Calculated values of the effective electron mass, formation energy and band gap are presented for 10 crystals that contain rubidium. The calculations were carried out with VASP at the PBEsol level.

| crystal | structure | electron mass (mₑ) | formation energy (eV/atom) | band gap (eV) |
|---|---|---|---|---|
| Rb3W2Cl9 | P6_3/mmc | 5.75 | -1.39 | 1.2 |
| CsRb3Li2In2Cl12 | R3m | 0.68 | -1.69 | 3.3 |
| RbCdCl3 | P6_3mc | 0.39 | -1.48 | 3.5 |
| RbZnCl3 | P6_3/mmc | 0.38 | -1.52 | 4.1 |
| CsRb3CuIrC4 | P3m1 | 0.37 | 0.24 | 0.8 |
| RbMgHBr2 | Pmmm | 0.37 | -1.24 | 3.9 |
| RbLi3I4 | Pm-3m | 0.31 | -1.29 | 3.3 |
| Rb4CuIrC4 | P-3m1 | 0.31 | 0.24 | 0.7 |
| Rb4HgP2 | R-3m | 0.28 | -0.35 | 0.8 |
| RbAg2I3 | Cmcm | 0.25 | -0.79 | 2.1 |

Values of the band gap range from 0.7 eV for Rb4CuIrC4 to 4.1 eV for RbZnCl3. On the whole, the data show an inverse tendency, with a lower formation energy mostly found alongside a larger band gap. RbMgHBr2 and CsRb3Li2In2Cl12 run counter to this tendency. The band gap of RbMgHBr2 (3.9 eV) exceeds that of CsRb3Li2In2Cl12 (3.3 eV), whereas the formation energy of RbMgHBr2 (-1.24 eV/atom) is higher than that of CsRb3Li2In2Cl12 (-1.69 eV/atom).

Band gaps calculated with PBEsol are generally smaller than the measured values.